For 8 single layers, the mean nearest-neighbour distance and density of states at the Fermi level given below were obtained from PBE calculations performed with VASP 6.6.1.

| crystal | mean nearest-neighbour distance (Å) | DOS at the Fermi level (states/eV per atom) |
|---|---|---|
| InGeSbTe4 | 2.955 | 0.36 |
| ZrTiSe4 | 2.607 | 0.12 |
| Re2TeSe3 | 2.553 | 0.28 |
| TiSnSe2S2 | 2.544 | 0.22 |
| ReSeS | 2.453 | 0.75 |
| MgZrP2S6 | 2.199 | 0.50 |
| MoTeO6 | 1.844 | 0.24 |
| ReMoO6 | 1.811 | 0.21 |

No clear relation between the mean nearest-neighbour distance and the density of states at the Fermi level is apparent in these data. The 3 crystals that contain sulfur have a mean density of states at the Fermi level of 0.49 states/eV per atom, compared with 0.24 states/eV per atom for the remainder. Among the crystals considered, ReSeS has the highest density of states at the Fermi level (0.75 states/eV per atom) and ZrTiSe4 the lowest (0.12 states/eV per atom).